The calculated lattice parameter a and minimum direct gap of a set of crystals of space group F-43m

What follows is a set of 6 crystals of space group F-43m, with the lattice parameter a and minimum direct gap of each worked out by calculation with TM in VASP 6.6.1.

| crystal | a (Å) | minimum direct gap (eV) |
|---|---|---|
| MgZrAlIr | 6.40 | 1.50 |
| MgZrInIr | 6.57 | 1.37 |
| MgTiGaIr | 6.19 | 1.22 |
| MgZrTlIr | 6.61 | 1.12 |
| SrTiGaIr | 6.58 | 0.92 |
| TiZnGaIr | 6.11 | 0.68 |

The minimum direct gap and the lattice parameter a show no clear relation to each other here.